The table below lists the lattice parameter a, band gap and density of 9 crystals of space group P31m, as calculated with LAK in VASP. Mean atomic masses were derived from the formulas and are not outputs of the calculations.

| crystal | a (Å) | mean atomic mass (u) | band gap (eV) | density (g/cm³) |
|---|---|---|---|---|
| Al3Ga2InN6 | 5.59 | 34.94 | 2.9 | 4.93 |
| Al6AsN5 | 5.66 | 25.57 | 3.8 | 3.53 |
| ScAl2In3N6 | 5.92 | 43.95 | 1.9 | 5.25 |
| Ga3B2SbAs3N3 | 6.16 | 51.61 | 0.0 | 5.52 |
| Sc6AsN5 | 6.42 | 34.56 | 2.3 | 3.51 |
| Al3Ga2InP6 | 6.82 | 43.42 | 2.2 | 3.32 |
| Li2Al3AgTe6 | 7.15 | 80.69 | 0.9 | 4.81 |
| Mg3Cd3SeS5 | 7.19 | 54.12 | 2.5 | 3.56 |
| Mg3Cd3Se5S | 7.42 | 69.76 | 2.1 | 4.17 |

The lattice parameters a roughly follow the mean atomic masses, with the larger lattice parameters a found mostly among the crystals of higher mean atomic mass. A counterexample is ScAl2In3N6, whose mean atomic mass (43.95 u) is higher than that of Sc6AsN5 (34.56 u) but whose lattice parameter a (5.92 Å) is smaller than the value for Sc6AsN5 (6.42 Å). The smallest lattice parameter a was calculated for Al3Ga2InN6, 5.59 Å, whereas Mg3Cd3Se5S reaches the largest lattice parameter a in the set, 7.42 Å. A mean lattice parameter a of 5.95 Å is obtained for the 5 crystals that contain nitrogen, compared with 7.15 Å for the others. It cannot be concluded from these calculations that all of the crystals can be prepared, and some of them exist only on paper.